### Formation energy and volume per atom for a set of crystals of space group Pm-3m

The table below gives the calculated formation energy and volume per atom of 10 crystals of space group Pm-3m, obtained with PBE in VASP.

\begin{tabular}{lrr}
\hline
crystal & formation energy (eV/atom) & volume per atom (Å³) \\
\hline
YC6 & 1.998 & 9.35 \\
Mn8Fe7Ni & 0.117 & 11.26 \\
MgNi3B & -0.272 & 11.57 \\
Mg3MnNi8Sn4 & -0.257 & 14.54 \\
CoRu3Si8 & -0.304 & 14.62 \\
NdAl3Ni & -0.438 & 18.19 \\
Lu3ZrP4 & -1.523 & 20.27 \\
DyCoHg3 & -0.076 & 21.30 \\
DyIn3Ni & -0.303 & 21.34 \\
Eu3FeO & -0.766 & 24.10 \\
\hline
\end{tabular}

On the whole, the volume per atom is smaller where the formation energy is higher. One exception is DyCoHg3, whose formation energy of -0.076 eV/atom is higher than the -0.304 eV/atom of CoRu3Si8, whilst its volume per atom, 21.30 Å³, is larger than 14.62 Å³.

At the top end, Eu3FeO reaches a volume per atom of 24.10 Å³, and at the bottom end YC6 has 9.35 Å³. CoRu3Si8 and DyIn3Ni have nearly the same formation energy (-0.304 eV/atom and -0.303 eV/atom) but clearly different volumes per atom (14.62 Å³ and 21.34 Å³).